**Calculated density of states near the Fermi level, maximum atomic spin moment and mean nearest-neighbour distance of films with (0001) faces**

This table summarises the density of states near the Fermi level, maximum atomic spin moment and mean nearest-neighbour distance of 6 films with (0001) faces. The values are not measured but were calculated with LDA in GPAW.

```
crystal      crystal structure                     film  DOS within 0.2 eV of the Fermi level (states/eV per atom)  max. spin moment of an atom (μB)  mean nearest-neighbour distance (Å)
Li2Mn(0001)                  –  15 Å, Mn at the surface                                                       0.78                             3.739                                2.805
FeNi(0001)                   –   8 Å, Fe at the surface                                                       1.15                             2.121                                2.415
NiPd(0001)                   –   8 Å, Pd at the surface                                                       1.36                             0.769                                2.410
Ni(0001)                     –   8 Å, Ni at the surface                                                       1.94                             0.684                                2.408
NiCu(0001)                   –   8 Å, Cu at the surface                                                       1.19                             0.366                                2.419
Mn3Ga(0001)           P6_3/mmc                    6.1 Å                                                       1.35                             0.270                                2.354
```

As a rule, though with some exceptions, the crystals with a larger mean nearest-neighbour distance are also those with a larger maximum atomic spin moment. One departure concerns NiCu(0001) and NiPd(0001). With a mean nearest-neighbour distance of 2.419 Å, NiCu(0001) exceeds NiPd(0001) (2.410 Å), while its maximum atomic spin moment, at 0.366 μB, is smaller than that of NiPd(0001), at 0.769 μB.

At the extremes of the table are Li2Mn(0001), whose maximum atomic spin moment of 3.739 μB is the largest maximum atomic spin moment listed, and Mn3Ga(0001), whose maximum atomic spin moment of 0.270 μB is the smallest maximum atomic spin moment. Although the mean nearest-neighbour distance of FeNi(0001) (2.415 Å) is close to that of NiCu(0001) (2.419 Å), their maximum atomic spin moment differs markedly: 2.121 μB against 0.366 μB.